**Crystals of four elements: density of states at the Fermi level and volume per atom**

The table lists the density of states at the Fermi level and volume per atom of 16 crystals of four elements. All values were calculated with PBE in the unnamed plane-wave code.

| crystal | structure | DOS at the Fermi level (states/eV per atom) | volume per atom (Å³) |
|---|---|---|---|
| Y2TiAlO6 | P4/mmm | 0.327 | 11.03 |
| ScTiIn2O6 | I4/m | 0.247 | 12.21 |
| La2ScTiO6 | I4/m | 0.469 | 12.90 |
| AlInSbAs | R3m | 0.032 | 29.68 |
| Au4SnPbP4 | Amm2 | 0.345 | 21.38 |
| Ca2ZrNbO6 | I4/m | 0.277 | 13.01 |
| Mn3Pd3AsP2 | P-62m | 0.501 | 14.98 |
| MgHfTlAg | F-43m | 0.350 | 21.00 |
| BaSnSeO2 | P4/mmm | 0.215 | 20.00 |
| BaCaMn2O6 | P4/mmm | 0.188 | 11.44 |
| ZnCuSn2O6 | R3 | 0.486 | 11.82 |
| Ca2TiRuO6 | I4/m | 0.260 | 11.56 |
| YCd4PO4 | P4/mmm | 0.015 | 16.93 |
| Mn6GaAuC2 | P4/mmm | 0.623 | 11.90 |
| NiPtSiGe | Pm | 0.318 | 14.68 |
| ZrSiSnC | P3m1 | 0.575 | 19.35 |

Here, knowing the volume per atom says little about the density of states at the Fermi level. The density of states at the Fermi level ranges from 0.015 states/eV per atom for YCd4PO4 to 0.623 states/eV per atom for Mn6GaAuC2.